## Computed minimum direct gap, formation energy and mean nearest-neighbour distance of selected crystals that contain silicon

We calculated the minimum direct gap, formation energy and mean nearest-neighbour distance of 19 crystals that contain silicon with revTPSS, using VASP. The results are collected in the table.

| crystal | structure | minimum direct gap (eV) | formation energy (eV/atom) | mean nearest-neighbour distance (Å) |
|---|---|---|---|---|
| ZrPtSi | half-Heusler | 1.82 | -0.99 | 2.633 |
| HfPtSi | half-Heusler | 2.08 | -0.97 | 2.615 |
| SiSn | P3m1 | 0.39 | 0.16 | 2.600 |
| TiPtSi | half-Heusler | 1.82 | -0.89 | 2.532 |
| Si3Ge4Sn | P-43m | 0.24 | 0.07 | 2.453 |
| SiGe5 | I-4m2 | 0.50 | 0.01 | 2.442 |
| Si11Ge3 | R3m | 1.04 | 0.01 | 2.366 |
| Si5Ge | P3m1 | 1.51 | 0.01 | 2.361 |
| Sr2SiO4 | I4/mmm | 4.66 | -2.91 | 2.037 |
| HfSiSn2O8 | Cmmm | 2.16 | -2.32 | 1.922 |
| Si3SnC4 | P3m1 | 2.33 | 0.03 | 1.905 |
| SiC | R3m | 3.09 | -0.37 | 1.885 |
| SiC | P3m1 | 2.69 | -0.37 | 1.885 |
| SiC | wurtzite | 3.90 | -0.36 | 1.883 |
| Hf2SiGeO8 | Imm2 | 2.41 | -2.74 | 1.873 |
| Mg4HfSi2SnN8 | P1 | 2.78 | -1.04 | 1.871 |
| ZrSi3O8 | C2/m | 3.16 | -2.77 | 1.813 |
| Si3SnO8 | C2/m | 3.43 | -2.42 | 1.811 |
| Si3CO8 | C2/m | 3.06 | -1.82 | 1.662 |

- No crystal in the table exceeds the formation energy of SiSn, which is 0.16 eV/atom, and none falls below that of Sr2SiO4, which is -2.91 eV/atom.
- As a rule, the minimum direct gap is smaller where the formation energy is higher, though the rule is not strict.
- Compare SiC (wurtzite) with HfSiSn2O8. The formation energy of SiC (wurtzite) is higher (-0.36 eV/atom against -2.32 eV/atom), while its minimum direct gap is larger (3.90 eV against 2.16 eV), contrary to the tendency.
- Along TiPtSi -0.89 eV/atom, ZrPtSi -0.99 eV/atom, HfPtSi -0.97 eV/atom, where only one element moves down its group, the formation energy follows no steady direction.
- The mean formation energy is -2.50 eV/atom for the 6 crystals that contain oxygen and -0.36 eV/atom for all others.